# Table of bulk modulus, shear modulus and transverse speed of sound for a set of crystals that contain tantalum

Here are 11 crystals that contain tantalum with their bulk modulus, shear modulus and transverse speed of sound. Every value was computed with MACE-MPA-0, and the runs were done in MACE.

| crystal | structure | bulk modulus (GPa) | shear modulus (GPa) | transverse speed of sound (km/s) |
|---|---|---|---|---|
| Ba2TaSnO6 | R-3m | 81.7 | 54.83 | 2.8 |
| LaY5Ta2O14 | C2/m | 128.0 | 55.61 | 2.9 |
| TaNbAs4 | P2/c | 146.0 | 81.22 | 3.0 |
| Sr3TaNb2O9 | P-3m1 | 174.1 | 75.31 | 3.4 |
| Ti2TaRuO8 | Immm | 207.6 | 85.83 | 3.7 |
| TiTa2NbO8 | P-1 | 213.3 | 75.05 | 3.2 |
| Ta2CoW | Heusler | 249.7 | 84.79 | 2.3 |
| TaNb7C4N4 | C2 | 326.7 | 108.50 | 3.6 |
| HfTaC2 | P2/m | 334.5 | 231.34 | 4.1 |
| TaNb3C4 | R-3m | 345.7 | 187.11 | 4.5 |
| TiTaNbIr9 | P4mm | 355.7 | 198.80 | 3.2 |

At the top of the range, the shear modulus of HfTaC2 is highest, at 231.34 GPa. At the bottom sits Ba2TaSnO6, with 54.83 GPa. There is a general tendency for a higher shear modulus to come with a higher bulk modulus, with some exceptions. Not every crystal fits, though. TiTa2NbO8 has a bulk modulus of 213.3 GPa against 146.0 GPa for TaNbAs4, but its shear modulus, at 75.05 GPa, is lower than the 81.22 GPa of TaNbAs4.